Table of minimum direct gaps for crystals of space group P-3m1

I calculated the minimum direct gaps of 16 crystals of space group P-3m1 with HSE06@PBE, using GPAW 26.7.0, and collected the results in the table below. I took the crystal structures as relaxed with PBE and did not relax them again. The mean atomic mass is not a result of the calculations. It follows directly from each formula.

| crystal | minimum direct gap (eV) | mean atomic mass (u) |
|---|---|---|
| Pb3Te2Se | 1.01 | 159 |
| Pb3Te2S | 1.04 | 151 |
| CdPb2S3 | 1.29 | 104 |
| In2O3 | 1.88 | 56 |
| TlAu3O2 | 1.89 | 138 |
| BaMg2As2 | 2.04 | 67 |
| SrMg2Sb2 | 2.11 | 76 |
| K2PdC2 | 2.39 | 42 |
| SrMg2P2 | 2.97 | 40 |
| BaSr2MgSn2O8 | 3.81 | 50 |
| Ba3ZrSn2O9 | 4.40 | 59 |
| LaYAl2O6 | 5.29 | 38 |
| BaSr2MgGe2O8 | 5.47 | 44 |
| MgPb2F6 | 6.15 | 61 |
| BaSr2MgSi2O8 | 6.64 | 37 |
| K5LiF6 | 8.03 | 26 |

I find the largest minimum direct gap for K5LiF6 (8.03 eV) and the smallest minimum direct gap for Pb3Te2Se (1.01 eV). Most crystals with a larger minimum direct gap come out with a lower mean atomic mass.

MgPb2F6 has a larger minimum direct gap than K2PdC2 (6.15 eV against 2.39 eV), yet its mean atomic mass is higher (61 u against 42 u). The minimum direct gap falls at each step along BaSr2MgSi2O8 6.64 eV, BaSr2MgGe2O8 5.47 eV, BaSr2MgSn2O8 3.81 eV, where one element moves down its group.

These results do not establish that all of the crystals can be produced. Some of them have so far only been described on paper.